For each of 9 palladium-doped crystals, the table gives the distance to the site's neighbours and change in volume per atom as calculated with MACE-MPA-0 in MACE.

```
crystal  crystal structure                      defect  mean distance to neighbours (Å)  change in volume (%)
PbTe             rock salt  Pd-doped, cell of 32 atoms                             2.94                  -2.3
TiAl4Cu              I-4m2  Pd-doped, cell of 24 atoms                             2.79                   0.7
AlPt3           Cu3Au type  Pd-doped, cell of 32 atoms                             2.77                   0.0
Co3Ir             P6_3/mmc  Pd-doped, cell of 24 atoms                             2.59                   0.4
Co5Ni4              I4/mmm  Pd-doped, cell of 27 atoms                             2.55                   1.9
LiCo2             P6_3/mmc  Pd-doped, cell of 36 atoms                             2.51                   1.9
ZnS               wurtzite  Pd-doped, cell of 36 atoms                             2.42                   0.6
Ge                 diamond  Pd-doped, cell of 54 atoms                             2.39                   0.1
TiO2                  Pnma  Pd-doped, cell of 24 atoms                             2.00                  -4.1
```

Knowing the distance to the site's neighbours of a crystal in this set says little about its change in volume per atom. The mean change in volume per atom is 1.4 % for the 3 crystals that contain cobalt and -0.8 % for all other crystals in the table.